### Table of lattice parameter b and Young's modulus for crystals of space group Pm that contain selenium

The table below lists lattice parameter b and Young's modulus for 21 crystals of space group Pm that contain selenium, calculated with PBE+D3(BJ) in VASP.

```json
[
  {"crystal": "In4Te2SeS", "b (Å)": 4.1404, "Young's modulus (GPa)": 33},
  {"crystal": "Sb4Te2Se3S", "b (Å)": 4.0805, "Young's modulus (GPa)": 59},
  {"crystal": "Sb2TeSeS", "b (Å)": 4.0614, "Young's modulus (GPa)": 55},
  {"crystal": "GaIn3TeSe3", "b (Å)": 4.0459, "Young's modulus (GPa)": 39},
  {"crystal": "Sb4TeSe3S2", "b (Å)": 4.0179, "Young's modulus (GPa)": 57},
  {"crystal": "In4Se3S", "b (Å)": 3.9990, "Young's modulus (GPa)": 38},
  {"crystal": "GaIn3Se4", "b (Å)": 3.9652, "Young's modulus (GPa)": 40},
  {"crystal": "GaInSe2", "b (Å)": 3.8872, "Young's modulus (GPa)": 43},
  {"crystal": "Al4Te2SeS", "b (Å)": 3.8664, "Young's modulus (GPa)": 40},
  {"crystal": "Ga3InSe4", "b (Å)": 3.8361, "Young's modulus (GPa)": 46},
  {"crystal": "Ga4Se3S", "b (Å)": 3.7283, "Young's modulus (GPa)": 49},
  {"crystal": "PtSnSe2S2", "b (Å)": 3.7216, "Young's modulus (GPa)": 71},
  {"crystal": "Zr3HfSe6S2", "b (Å)": 3.7073, "Young's modulus (GPa)": 65},
  {"crystal": "ZrHfSe3S", "b (Å)": 3.7039, "Young's modulus (GPa)": 65},
  {"crystal": "Al4Se3S", "b (Å)": 3.6871, "Young's modulus (GPa)": 47},
  {"crystal": "PtSnSeS3", "b (Å)": 3.6831, "Young's modulus (GPa)": 71},
  {"crystal": "ZrHfSeS3", "b (Å)": 3.6474, "Young's modulus (GPa)": 66},
  {"crystal": "GeSnSe2S2", "b (Å)": 3.6338, "Young's modulus (GPa)": 55},
  {"crystal": "TiPtSe2S2", "b (Å)": 3.5375, "Young's modulus (GPa)": 72},
  {"crystal": "Mo4TeSe7", "b (Å)": 3.3049, "Young's modulus (GPa)": 97},
  {"crystal": "W2Mo2SeS7", "b (Å)": 3.1705, "Young's modulus (GPa)": 110}
]
```

In most pairs of crystals, the one with the larger lattice parameter b has the lower Young's modulus. For Sb4Te2Se3S and Al4Te2SeS the order is different: Sb4Te2Se3S has the larger lattice parameter b (4.0805 Å versus 3.8664 Å), while its Young's modulus (59 GPa) is higher than that of Al4Te2SeS (40 GPa). Averaged over the 6 crystals that contain indium, the Young's modulus is 40 GPa. For the rest it is 65 GPa. The Young's modulus is highest for W2Mo2SeS7, with 110 GPa, and lowest for In4Te2SeS, with 33 GPa. The series Al4Se3S 47 GPa, Ga4Se3S 49 GPa, In4Se3S 38 GPa shows no steady trend in the Young's modulus down the group.